Surface energy and density of states near the Fermi level for a set of films with (100) faces that contain palladium

Calculations with PBE in VASP supply the surface energy and density of states near the Fermi level of 15 films with (100) faces that contain palladium, and these values make up the table below.

<table>
<tr><th>crystal</th><th>crystal structure</th><th>film</th><th>surface energy (J/m²)</th><th>DOS within 0.2 eV of the Fermi level (states/eV per atom)</th></tr>
<tr><td>Hf4CdPd(100)</td><td>C2/m</td><td>11.8 Å</td><td>2.66</td><td>1.397</td></tr>
<tr><td>PdIr4(100)</td><td>C2/m</td><td>11.9 Å</td><td>2.44</td><td>1.193</td></tr>
<tr><td>Pd3Pt2(100)</td><td>C2/m</td><td>8.1 Å</td><td>1.55</td><td>2.021</td></tr>
<tr><td>CoPd(100)</td><td>C2/m</td><td>4.4 Å</td><td>1.53</td><td>1.381</td></tr>
<tr><td>Cu5Pd(100)</td><td>C2/m</td><td>6.3 Å</td><td>1.37</td><td>0.407</td></tr>
<tr><td>NiPdGe(100)</td><td>P4/nmm</td><td>3.6 Å</td><td>1.37</td><td>0.529</td></tr>
<tr><td>LaPd2Si2(100)</td><td>I4/mmm</td><td>8.6 Å</td><td>1.30</td><td>0.649</td></tr>
<tr><td>AuPd(100)</td><td>P4/nmm</td><td>4.3 Å</td><td>1.28</td><td>1.081</td></tr>
<tr><td>NiPdRuSi6(100)</td><td>I4mm</td><td>7.8 Å</td><td>1.06</td><td>0.279</td></tr>
<tr><td>Ba2PdO3(100)</td><td>Immm</td><td>9.7 Å</td><td>1.01</td><td>0.326</td></tr>
<tr><td>Mg4ZnPd(100)</td><td>C2/m</td><td>15.1 Å</td><td>0.71</td><td>0.314</td></tr>
<tr><td>YPd2Sb2(100)</td><td>P4/nmm</td><td>6.7 Å</td><td>0.70</td><td>0.400</td></tr>
<tr><td>PdPtSn8(100)</td><td>C222</td><td>13.1 Å</td><td>0.68</td><td>0.517</td></tr>
<tr><td>AuPdSn8(100)</td><td>C222</td><td>9.9 Å</td><td>0.56</td><td>0.473</td></tr>
<tr><td>PdSn2Pb2(100)</td><td>P2/c</td><td>18.1 Å</td><td>0.26</td><td>0.451</td></tr>
</table>

A general tendency may be observed here: the higher the surface energy, the higher, as a rule, the density of states near the Fermi level. One exception is NiPdRuSi6(100). Its surface energy of 1.06 J/m² exceeds the 0.56 J/m² of AuPdSn8(100), while its density of states near the Fermi level, at 0.279 states/eV per atom, is lower than that of AuPdSn8(100), at 0.473 states/eV per atom. A second exception is found in Mg4ZnPd(100) and PdSn2Pb2(100): Mg4ZnPd(100) has the higher surface energy (0.71 J/m² against 0.26 J/m²), yet its density of states near the Fermi level of 0.314 states/eV per atom is lower than that of PdSn2Pb2(100), which is 0.451 states/eV per atom. The density of states near the Fermi level ranges from 0.279 states/eV per atom for NiPdRuSi6(100) to 2.021 states/eV per atom for Pd3Pt2(100).